The table lists 6 point defects in crystals that contain oxygen. For each crystal it gives the gap between filled and empty levels, maximum shift of a host atom and outward shift of the neighbours. All values were calculated with r2SCAN in VASP.

```json
[
  {"crystal": "YScSi2O7", "crystal structure": "C2", "defect": "O vacancy (site 1 of 4), cell of 32 atoms", "gap between filled and empty levels (eV)": 3.154, "max. shift of a host atom (Å)": 0.35, "mean outward shift of neighbours (Å)": -0.105},
  {"crystal": "MnWO4", "crystal structure": "P2/c", "defect": "O vacancy (next to 1 Mn and 2 W), cell of 23 atoms", "gap between filled and empty levels (eV)": 0.918, "max. shift of a host atom (Å)": 0.14, "mean outward shift of neighbours (Å)": 0.005},
  {"crystal": "SiO2", "crystal structure": "Fddd", "defect": "Si vacancy, cell of 35 atoms", "gap between filled and empty levels (eV)": 0.711, "max. shift of a host atom (Å)": 0.78, "mean outward shift of neighbours (Å)": -0.184},
  {"crystal": "Na3BiO4", "crystal structure": "P2/c", "defect": "Na vacancy (site 3 of 3), cell of 31 atoms", "gap between filled and empty levels (eV)": 0.654, "max. shift of a host atom (Å)": 0.22, "mean outward shift of neighbours (Å)": 0.088},
  {"crystal": "MgAlInO4", "crystal structure": "Imma", "defect": "Mg vacancy, cell of 27 atoms", "gap between filled and empty levels (eV)": 0.018, "max. shift of a host atom (Å)": 0.23, "mean outward shift of neighbours (Å)": 0.159},
  {"crystal": "La2O3", "crystal structure": "P-3m1", "defect": "La vacancy, cell of 29 atoms", "gap between filled and empty levels (eV)": 0.000, "max. shift of a host atom (Å)": 0.94, "mean outward shift of neighbours (Å)": 0.327}
]
```

The largest gap between filled and empty levels belongs to the O vacancy in YScSi2O7, with 3.154 eV. The smallest belongs to the La vacancy in La2O3, with 0.000 eV. The outward shift of the neighbours mostly falls as the gap between filled and empty levels grows. A few crystals may break this pattern. The O vacancy in YScSi2O7 and the Si vacancy in SiO2 go against this tendency. The O vacancy in YScSi2O7 has the larger gap between filled and empty levels, 3.154 eV against 0.711 eV. Yet its outward shift of the neighbours is larger, -0.105 Å against -0.184 Å.